For 10 films that contain caesium, the band gap and ionisation energy were calculated in VASP at the HSE06 level and are listed in the table. Structure relaxation was done earlier, with PBEsol.

```
crystal,crystal structure,film,band gap (eV),ionisation energy (eV)
Cs2PtBr6(110),–,"8 Å, Br at the surface",2.758,7.2
Cs2PtBr4F2(110),–,"8 Å, F at the surface",2.897,6.8
CsAgCl2(001),–,"14 Å, Ag at the surface",3.556,7.9
Cs2TiCl6(111),Fm-3m,5.9 Å,3.774,7.6
CsPbBr3(010),Pnma,6.8 Å,4.377,6.5
CsTlCl2(001),–,"14 Å, Tl at the surface",4.516,6.8
CsI(001),rock salt,11.4 Å,4.905,6.2
CsF(110),rock salt,8.5 Å,5.714,6.5
CsSO2F(010),Pnma,12.6 Å,5.859,7.5
CsRbTiF6(11-20),P3m1,9.1 Å,6.529,9.5
```

Across the table the band gap ranges from 2.758 eV for Cs2PtBr6(110) to 6.529 eV for CsRbTiF6(11-20). We see no clear link between the ionisation energy and the band gap among these crystals. Averaged over the 3 crystals that contain bromine, the band gap is 3.344 eV. For the rest it is 4.979 eV. Similar ionisation energies do not imply similar band gaps: Cs2TiCl6(111) and CsSO2F(010) have ionisation energies of 7.6 eV and 7.5 eV but band gaps of 3.774 eV and 5.859 eV.